### Maximum atomic spin moment, mean nearest-neighbour distance, work function and surface energy of films with (001) faces that contain nickel

The maximum atomic spin moment, mean nearest-neighbour distance, work function and surface energy given here for 11 films with (001) faces that contain nickel were obtained by calculation, using PBEsol as implemented in VASP 6.6.1.

| crystal | crystal structure | film | max. spin moment of an atom (μB) | mean nearest-neighbour distance (Å) | work function (eV) | surface energy (J/m²) |
|---|---|---|---|---|---|---|
| NiCu(001) | C2/m | 11.5 Å | 0.257 | 2.412 | 4.5 | 2.40 |
| Ni(001) | fcc | 6.9 Å | 0.700 | 2.407 | 5.0 | 2.63 |
| Ni4Pd(001) | C2/m | 10.6 Å | 0.771 | 2.428 | 4.8 | 2.77 |
| NiPd(001) | C2/m | 17.3 Å | 0.818 | 2.503 | 5.0 | 2.08 |
| NiPd3(001) | C2/c | 4.4 Å | 1.007 | 2.549 | 5.3 | 1.71 |
| CoNi4(001) | C2/m | 10.5 Å | 1.683 | 2.395 | 4.7 | 2.74 |
| Co5Ni(001) | P2/m | 12.0 Å | 1.722 | 2.405 | 5.2 | 2.58 |
| Co2Ni2Cu(001) | Immm | 6.2 Å | 1.853 | 2.374 | 4.6 | 2.93 |
| Co2Ni3(001) | Immm | 18.4 Å | 1.863 | 2.401 | 4.5 | 2.97 |
| Fe3Ni2(001) | Immm | 19.7 Å | 2.604 | 2.413 | 4.6 | 2.54 |
| Fe2Ni(001) | Cmcm | 6.8 Å | 2.906 | 2.417 | 4.5 | 2.70 |

The mean nearest-neighbour distance and the surface energy tend to run in opposite directions here: a larger mean nearest-neighbour distance usually comes with a lower surface energy. Not every pair follows the trend. Ni4Pd(001), whose mean nearest-neighbour distance is larger than that of Co5Ni(001) (2.428 Å versus 2.405 Å), has a surface energy of 2.77 J/m², which is higher than the 2.58 J/m² found for Co5Ni(001).